Hydrogen interstitials: defect formation energy and maximum shift of a host atom

For 17 hydrogen interstitials, the defect formation energy and maximum shift of a host atom given below were calculated at the PET-MAD-S 1.6 level using UPET.

```
crystal  crystal structure                                                                   defect  defect formation energy (eV)  max. shift of a host atom (Å)
Cd2TeS                P3m1                                         H interstitial, cell of 37 atoms                          0.99                          0.929
MgGa3             P6_3/mmc                                         H interstitial, cell of 25 atoms                          0.42                          0.611
Ge                    R-3m  H interstitial, +2% biaxial strain in the (111) plane, cell of 33 atoms                          0.95                          0.419
Ag4SnBi              F-43m                                         H interstitial, cell of 25 atoms                          0.39                          0.405
Si2GeC                P3m1                                         H interstitial, cell of 33 atoms                          1.09                          0.393
Cd2SeS                R-3m                                         H interstitial, cell of 29 atoms                          0.68                          0.349
Al7Mo                 Pm-3                                         H interstitial, cell of 33 atoms                          0.21                          0.205
Cr3B2               P4/mbm                                         H interstitial, cell of 31 atoms                          0.59                          0.162
TiNbAlC              P-3m1                                         H interstitial, cell of 33 atoms                          0.19                          0.083
Al                     hcp                                         H interstitial, cell of 49 atoms                          1.08                          0.082
Ti3Pt                Pm-3n                                         H interstitial, cell of 33 atoms                         -0.49                          0.071
AgW3            Cu3Au type                                         H interstitial, cell of 33 atoms                          0.61                          0.048
Si                    Ia-3                                         H interstitial, cell of 33 atoms                          0.70                          0.046
Ir                     fcc                                         H interstitial, cell of 37 atoms                          1.09                          0.045
RuB2                  Pmmn                                         H interstitial, cell of 25 atoms                          1.47                          0.042
Rh                     fcc                                         H interstitial, cell of 28 atoms                          0.29                          0.041
Cu                     hcp                                         H interstitial, cell of 37 atoms                          0.39                          0.035
```

Comparing maximum shift of a host atom with defect formation energy across the table reveals no clear trend. The largest maximum shift of a host atom in the table belongs to the H interstitial in Cd2TeS (0.929 Å). The smallest belongs to the H interstitial in Cu (0.035 Å).

All defects are neutral, and their energies refer to atoms exchanged with the pure elements.